Table of minimum direct gaps: crystals that contain antimony

For 9 crystals that contain antimony, the table shows minimum direct gaps. These are results of MS2 calculations run in VASP 6.6.1. The structures had been relaxed beforehand with PBEsol. Mean atomic mass is not a calculated result. It follows from the formula.

```
crystal     structure  mean atomic mass (u)  minimum direct gap (eV)
SrCd2Sb2        P-3m1                111.19                      0.2
AlIn2Sb3        I-4m2                103.65                      0.6
Sb2Se5           Fdd2                 91.20                      1.5
Al2InSb2As       P3m1                 81.20                      0.7
Ga4SbAs3        I-42m                 78.18                      0.6
SrMg2Sb2        P-3m1                 75.95                      1.9
Ca4BiSbO         I4mm                 72.44                      1.3
BaSb2O6         P-31m                 52.98                      3.5
CaSb2O6         P-31m                 42.18                      3.5
```

The 3 crystals that contain oxygen have a mean minimum direct gap of 2.8 eV. The others average 0.9 eV. As a rule, though with exceptions, a crystal with a larger minimum direct gap here has a lower mean atomic mass. One exception: Sb2Se5 has a larger minimum direct gap than Ga4SbAs3, 1.5 eV against 0.6 eV, but a higher mean atomic mass, 91.20 u against 78.18 u.